### Computed volume per atom and elastic constant C44 for a set of crystals of two elements

This table contains 12 crystals of two elements. For each, the volume per atom and elastic constant C44 were calculated with LAK in VASP.

```
crystal    structure  volume per atom (Å³)  C44 (GPa)
BN       zinc blende                 5.964     474.47
TiN        rock salt                 9.759     164.07
ZnO        rock salt                10.112      89.43
FeSi           P2_13                10.913     178.20
InN      zinc blende                16.188      73.55
AlP      zinc blende                20.768      72.38
AlP         wurtzite                20.772      45.72
LiBr       rock salt                20.782      21.61
SiGe            R-3m                22.048      58.83
Si3Sn          P-4m2                24.049      66.91
InAs     zinc blende                29.990      34.05
AlSb     zinc blende                30.771      42.35
```

BN shows the highest elastic constant C44 in the table, 474.47 GPa. The lowest elastic constant C44, 21.61 GPa, belongs to LiBr. Crystals with a higher elastic constant C44 tend to have a smaller volume per atom.

Si3Sn and AlP (wurtzite) depart from this tendency. The elastic constant C44 of Si3Sn is higher (66.91 GPa against 45.72 GPa), but its volume per atom is larger (24.049 Å³ against 20.772 Å³). The comparison of AlSb with LiBr gives a further exception. Although the elastic constant C44 of AlSb is higher (42.35 GPa against 21.61 GPa), its volume per atom is larger than that of LiBr (30.771 Å³ against 20.782 Å³). Splitting the table gives 3 crystals that contain nitrogen, with a mean elastic constant C44 of 237.36 GPa. The other crystals average 67.72 GPa.